# Ionisation energy and electron affinity of single layers that contain selenium, calculated values

This entry collects the ionisation energy and electron affinity of 17 single layers that contain selenium. The values are results of HSE03 calculations performed with VASP 6.6.1. Before these calculations, the structures were relaxed with a different method, PBEsol.

| crystal | ionisation energy (eV) | electron affinity (eV) |
|---|---|---|
| PbSe | 4.583 | 3.0 |
| Sc2Te2Se | 5.566 | 4.4 |
| Sb4Se5S | 6.009 | 4.6 |
| GeSe | 4.407 | 3.2 |
| GeSnSe3S | 6.264 | 5.5 |
| HfTeSe | 4.711 | 4.7 |
| ZrSeS | 6.241 | 5.1 |
| ZrPtSe2S2 | 5.773 | 4.8 |
| Zr2Hf4Se11S | 5.932 | 5.0 |
| Bi2Se3 | 6.249 | 4.9 |
| SnSe | 4.278 | 3.3 |
| SbAsTe2Se | 4.936 | 4.0 |
| Sn3Se3S2O | 6.569 | 4.8 |
| ZrTiSe2S2 | 5.664 | 5.3 |
| WSeS | 5.612 | 3.5 |
| Sc2Se3 | 6.642 | 4.6 |
| Hf3SnSe7S | 6.115 | 5.4 |

- The ionisation energy ranges from 4.278 eV for SnSe to 6.642 eV for Sc2Se3.
- A tendency is apparent: the ionisation energy is mostly higher in those crystals where the electron affinity is larger.
- The tendency does not hold for ZrTiSe2S2 and Sc2Se3. With an electron affinity of 5.3 eV, ZrTiSe2S2 lies above Sc2Se3 at 4.6 eV, yet the ionisation energy of ZrTiSe2S2 is lower, with 5.664 eV against 6.642 eV.
- An additional case of this kind is given by Hf3SnSe7S and Sn3Se3S2O, for which the larger electron affinity belongs to Hf3SnSe7S (5.4 eV, compared with 4.8 eV for Sn3Se3S2O), whereas the ionisation energy of Hf3SnSe7S is lower (6.115 eV, compared with 6.569 eV).
- Of the crystals listed, 9 contain sulfur. Their mean ionisation energy is 6.020 eV, compared with 5.171 eV for the others.